### Table of minimum direct gaps for crystals of space group P3m1

This table holds calculated minimum direct gaps for 14 crystals of space group P3m1. I ran the calculations in GPAW 26.7.0 at the LDA+SOC level. For the structures I relied on a prior relaxation with PBEsol. The mean atomic mass in the table is not a calculated result. It follows from the formula.

```json
[
  {"crystal": "Al2GaSb3", "mean atomic mass (u)": 81, "minimum direct gap (eV)": 0.164},
  {"crystal": "ZnCdTeSe", "mean atomic mass (u)": 96, "minimum direct gap (eV)": 0.245},
  {"crystal": "AlGa5As6", "mean atomic mass (u)": 69, "minimum direct gap (eV)": 0.357},
  {"crystal": "Ga2AsP", "mean atomic mass (u)": 61, "minimum direct gap (eV)": 0.689},
  {"crystal": "ZnBeTeSe", "mean atomic mass (u)": 70, "minimum direct gap (eV)": 0.832},
  {"crystal": "Al2GaAs3", "mean atomic mass (u)": 58, "minimum direct gap (eV)": 0.866},
  {"crystal": "Ga2BP3", "mean atomic mass (u)": 41, "minimum direct gap (eV)": 0.867},
  {"crystal": "CaZnTeSe", "mean atomic mass (u)": 78, "minimum direct gap (eV)": 1.041},
  {"crystal": "Al2In2AsP3", "mean atomic mass (u)": 56, "minimum direct gap (eV)": 1.139},
  {"crystal": "MgZnTeSe", "mean atomic mass (u)": 74, "minimum direct gap (eV)": 1.165},
  {"crystal": "Mg3Te2S", "mean atomic mass (u)": 60, "minimum direct gap (eV)": 1.184},
  {"crystal": "Al2GaP3", "mean atomic mass (u)": 36, "minimum direct gap (eV)": 1.946},
  {"crystal": "Al3AsP2", "mean atomic mass (u)": 36, "minimum direct gap (eV)": 2.195},
  {"crystal": "AlGa2N3", "mean atomic mass (u)": 35, "minimum direct gap (eV)": 2.490}
]
```

Where the mean atomic mass is higher, the minimum direct gap tends to be smaller. I note CaZnTeSe and Ga2AsP as one departure from the rule. The mean atomic mass of CaZnTeSe (78 u) is higher than that of Ga2AsP (61 u), and still its minimum direct gap, 1.041 eV, is larger than 0.689 eV. Down the group, each replacement lowers the minimum direct gap: Al2GaP3 1.946 eV, Al2GaAs3 0.866 eV, Al2GaSb3 0.164 eV. In this table the largest minimum direct gap belongs to AlGa2N3, with 2.490 eV, and the smallest minimum direct gap to Al2GaSb3, with 0.164 eV.

Calculations of this kind do not show whether all of these crystals can be made, and some of them exist only on paper.